**Crystals of space group Cm that contain sulfur compared by formation energies**

Here we collect calculated formation energies for 13 crystals of space group Cm that contain sulfur. The calculations used PET-OMat-S+D3(BJ) and were run in UPET 0.3.1. The mean atomic mass in the table is not a result of the calculations. It follows directly from the formula.

```
crystal	formation energy (eV/atom)	mean atomic mass (u)
Bi4TeSe3S2	-0.3565	126.46
Cd4Te3S	-0.4093	108.06
SnSeS	-0.4549	76.58
In6TeSe3S2	-0.4871	93.13
ScBi2SbTe3S3	-0.6079	106.37
W2Se3S	-0.6531	106.11
Ga3InS4	-0.6746	56.53
Mg2Zn4Te3S3	-0.7280	65.76
W4Se3S5	-0.8008	94.38
AlGa3S6	-0.8327	42.85
W2MoS6	-0.9697	72.89
Mg5PbSe4S2	-1.1287	59.06
Zr2HfSnS8	-1.3716	61.34
```

Crystals with a higher formation energy mostly have a higher mean atomic mass as well, though this is a tendency and not a strict rule. Ga3InS4 and W2MoS6 go against this trend. Ga3InS4 has the higher formation energy of the two (-0.6746 eV/atom against -0.9697 eV/atom), yet its mean atomic mass (56.53 u) is lower than that of W2MoS6 (72.89 u). Bi4TeSe3S2 has the highest formation energy in the table (-0.3565 eV/atom), and Zr2HfSnS8 the lowest (-1.3716 eV/atom).